The formation energy, mean nearest-neighbour distance and density of crystals that contain osmium, as calculated

Below, the formation energy, mean nearest-neighbour distance and density are listed for 8 crystals that contain osmium. These values were obtained from calculations with r2SCAN in the unnamed plane-wave code.

<table>
<tr><th>crystal</th><th>formation energy (eV/atom)</th><th>mean nearest-neighbour distance (Å)</th><th>density (g/cm³)</th></tr>
<tr><td>LiOsSi2O6 (Fm-3m)</td><td>-0.67</td><td>2.029</td><td>5.302</td></tr>
<tr><td>Ca2GaOsO6 (Fm-3m)</td><td>-2.21</td><td>2.088</td><td>6.292</td></tr>
<tr><td>K2OsMoO6 (P4/mmm)</td><td>-1.85</td><td>2.094</td><td>6.445</td></tr>
<tr><td>OsRe3 (Pm-3n)</td><td>0.20</td><td>2.524</td><td>21.087</td></tr>
<tr><td>Al4RuOs (Pmc2_1)</td><td>-0.59</td><td>2.570</td><td>7.950</td></tr>
<tr><td>Os3Ge (P6_3/mmc)</td><td>0.55</td><td>2.645</td><td>18.812</td></tr>
<tr><td>Nb3Os (Pm-3n)</td><td>-0.31</td><td>2.649</td><td>11.425</td></tr>
<tr><td>OsPb (P2_13)</td><td>1.09</td><td>2.750</td><td>17.289</td></tr>
</table>

Where the formation energy is higher, the mean nearest-neighbour distance is mostly larger too. This does not hold for LiOsSi2O6 and Ca2GaOsO6. The formation energy of LiOsSi2O6 is higher (-0.67 eV/atom against -2.21 eV/atom), but its mean nearest-neighbour distance is smaller, at 2.029 Å against 2.088 Å. The mean nearest-neighbour distance ranges from 2.029 Å for LiOsSi2O6 to 2.750 Å for OsPb.